For 11 films that contain phosphorus, the mean nearest-neighbour distance and minimum direct gap were calculated with PBE in VASP and are given in the table.

```
crystal	crystal structure	film	mean nearest-neighbour distance (Å)	minimum direct gap (eV)
ZnP2O6(001)	C2/c	4.7 Å	1.57	2.7
InP(11-20)	wurtzite	4.2 Å	2.51	2.0
Al4SbAs2P(11-20)	P3m1	4.1 Å	2.41	2.0
Al3AsP2(010)	Imm2	11.8 Å	2.37	1.7
Al3GaAs3P(010)	Cm	10.0 Å	2.41	1.2
SrMgCdP2(0001)	–	15 Å, Mg at the surface	2.73	1.1
In5AsP4(11-20)	R3m	6.4 Å	2.57	0.9
Al4Bi2SbP(11-20)	P3m1	10.8 Å	2.59	0.9
Ga2InSb2P(11-20)	P3m1	6.5 Å	2.57	0.6
AlIn2SbP2(010)	Imm2	10.7 Å	2.55	0.5
Na3P(0001)	P6_3/mmc	8.8 Å	2.91	0.5
```

Despite almost equal values of mean nearest-neighbour distance, 2.51 Å for InP(11-20) and 2.55 Å for AlIn2SbP2(010), the minimum direct gap is 2.0 eV for the one and 0.5 eV for the other. The minimum direct gap mostly decreases as the mean nearest-neighbour distance increases. SrMgCdP2(0001) does not follow this tendency. Compared with AlIn2SbP2(010), it has the larger mean nearest-neighbour distance (2.73 Å against 2.55 Å), but the larger minimum direct gap (1.1 eV against 0.5 eV).